Below are the distance to the site's neighbours, change in volume per atom and density of states near the Fermi level of 15 point defects in crystals that contain carbon. They were calculated, not measured. The method was r2SCAN, and the program was the unnamed code.

```
crystal      crystal structure                      defect  mean distance to neighbours (Å)  change in volume (%)  DOS within 0.4 eV of the Fermi level (states/eV per atom)
Si4Ge3C                  P-43m  As-doped, cell of 64 atoms                           2.4024                  0.05                                                      0.078
HfMoCN                    P3m1  Na-doped, cell of 36 atoms                           2.3905                 -0.30                                                      0.310
Si3Ge3Sn2C2                 Cm  In-doped, cell of 30 atoms                           2.2676                 -0.33                                                      0.087
NaIn2TlC2                P-6m2  Zn-doped, cell of 24 atoms                           3.6064                 -0.63                                                      0.256
HfC                  rock salt  Bi-doped, cell of 32 atoms                           2.4282                  2.02                                                      0.198
Si5Ge3C2                    Cm  Sn-doped, cell of 30 atoms                           2.4638                  1.94                                                      0.081
Ti3Nb2CN4                   Cm  Ta-doped, cell of 30 atoms                           2.1749                 -0.10                                                      0.387
Nb2Si3C5                  Imm2                       20% B                           2.1048                  3.23                                                      0.346
ZrHf2C2                   R-3m  Sc-doped, cell of 35 atoms                           2.3951                  0.08                                                      0.465
WMo2C3                   P-6m2  Cr-doped, cell of 24 atoms                           2.1521                 -1.55                                                      0.206
Zr6CN3                      R3  Cl-doped, cell of 40 atoms                           2.4900                  2.08                                                      0.477
Hf3CN2                    Immm   P-doped, cell of 30 atoms                           2.4330                  2.91                                                      0.255
GaMo2C                P6_3/mmc  Cd-doped, cell of 32 atoms                           2.9600                  0.99                                                      0.544
MoSiC2                    P3m1                    5.56% Nb                           2.1018                  0.30                                                      0.307
TaSiC2                    P3m1  Ga-doped, cell of 48 atoms                           2.0502                  0.72                                                      0.207
```

- Sorted by distance to the site's neighbours, the table starts with Ga-doped TaSiC2 at 2.0502 Å. It ends with Zn-doped NaIn2TlC2 at 3.6064 Å.
- No clear tendency links the distance to the site's neighbours to the change in volume per atom here.
- The distance to the site's neighbours is almost equal for Bi-doped HfC and Sc-doped ZrHf2C2, at 2.4282 Å and 2.3951 Å. The change in volume per atom is not. It is 2.02 % for Bi-doped HfC and 0.08 % for Sc-doped ZrHf2C2.